### Data brief on crystals of two elements: volume per atom and density

I ran PBE+U calculations in VASP on 11 crystals of two elements, and the table below collects their volume per atom and density. The mean atomic mass needs no calculation. It is fixed by the formula.

```
crystal    structure  volume per atom (Å³)  mean atomic mass (u)  density (g/cm³)
ZrO2        P4_2/nmc                  11.6                 41.07            5.905
GeO2          P6_222                  17.3                 34.88            3.346
SiO2          P6_222                  14.0                 20.03            2.371
GeO2        P4_2/mnm                   9.7                 34.88            5.945
MgB2          P6/mmm                   9.6                 15.31            2.648
CuO         P4_2/mmc                  10.9                 39.77            6.046
HfO2        P4_2/mnm                  12.7                 70.16            9.190
SiO2        P4_2/mnm                   8.0                 20.03            4.140
HfB2          P6/mmm                   9.9                 66.70           11.140
CdS      zinc blende                  26.1                 72.23            4.596
V2O5            R-3m                  17.7                 25.98            2.440
```

- Crystals with a higher mean atomic mass mostly have a higher density as well, though not in every case.
- I note an exception in CdS and CuO. The mean atomic mass is 72.23 u for CdS and 39.77 u for CuO, and the density is 4.596 g/cm³ and 6.046 g/cm³, so the density of CdS is lower.
- Although its atoms are heavier, CdS is less dense than CuO because they take up more room: 26.1 Å³ per atom against 10.9 Å³. Density is mean atomic mass over volume per atom, so this accounts for the difference.
- The highest density in the table belongs to HfB2, at 11.140 g/cm³, and the lowest to SiO2 (P6_222), at 2.371 g/cm³.